This table lists the density of states near the Fermi level and mean nearest-neighbour distance of 7 films that contain cadmium, calculated with AM05 in SIESTA.

| crystal | crystal structure | film | DOS within 0.2 eV of the Fermi level (states/eV per atom) | mean nearest-neighbour distance (Å) |
|---|---|---|---|---|
| La2MgCd(110) | – | 11 Å, Mg at the surface | 1.1 | 3.2939 |
| LaCd(110) | – | 11 Å, Cd at the surface | 1.1 | 3.2659 |
| La2ZnCd(110) | – | 11 Å, Zn at the surface | 1.1 | 3.1767 |
| La2CdHg(110) | – | 11 Å, Hg at the surface | 1.0 | 3.2170 |
| Sr5Al3Ga5Cd2(11-20) | – | 11 Å, Cd at the surface | 0.7 | 2.8327 |
| Cd2NF(11-20) | R-3m | 5.2 Å | 0.5 | 2.2620 |
| Mg3Zn5Cd2(100) | – | 8 Å, Cd at the surface | 0.4 | 2.7315 |

Crystals with a larger mean nearest-neighbour distance tend to have a higher density of states near the Fermi level as well. Not every pair fits. The mean nearest-neighbour distance of La2CdHg(110) is larger than that of La2ZnCd(110) (3.2170 Å against 3.1767 Å), and still the density of states near the Fermi level of La2CdHg(110) is lower (1.0 states/eV per atom against 1.1 states/eV per atom). On average, the density of states near the Fermi level is 1.1 states/eV per atom for the 4 crystals that contain lanthanum and 0.5 states/eV per atom for the rest.